The minimum direct gap and mean nearest-neighbour distance of films with (010) faces as calculated

Calculations with PBEsol in Quantum ESPRESSO supply the minimum direct gap and mean nearest-neighbour distance of 8 films with (010) faces, and the table collects the results.

| crystal | crystal structure | film | minimum direct gap (eV) | mean nearest-neighbour distance (Å) |
|---|---|---|---|---|
| Au2O3(010) | Fdd2 | 9.6 Å | 0.26 | 1.973 |
| CdAs(010) | Pbca | 7.8 Å | 0.67 | 2.556 |
| ScInN2(010) | Pna2_1 | 7.0 Å | 1.77 | 2.045 |
| MgZn2Cd2Te5(010) | Imm2 | 4.5 Å | 2.07 | 2.644 |
| Zn2NCl(010) | Pna2_1 | 3.6 Å | 2.15 | 1.929 |
| Li5AlO4(010) | Pmmn | 9.6 Å | 3.27 | 1.827 |
| Li2TiO3(010) | Immm | 3.9 Å | 3.51 | 1.947 |
| HfTiO4(010) | P2_1/m | 3.8 Å | 4.18 | 1.855 |

A general trend links the two properties, in that a larger minimum direct gap usually comes with a smaller mean nearest-neighbour distance. Compare MgZn2Cd2Te5(010) with Au2O3(010): MgZn2Cd2Te5(010) has the larger minimum direct gap, 2.07 eV against 0.26 eV, while its mean nearest-neighbour distance of 2.644 Å is larger than the 1.973 Å of Au2O3(010). The minimum direct gap ranges from 0.26 eV for Au2O3(010) up to 4.18 eV for HfTiO4(010), so these two crystals mark the smallest and the largest minimum direct gap in the table.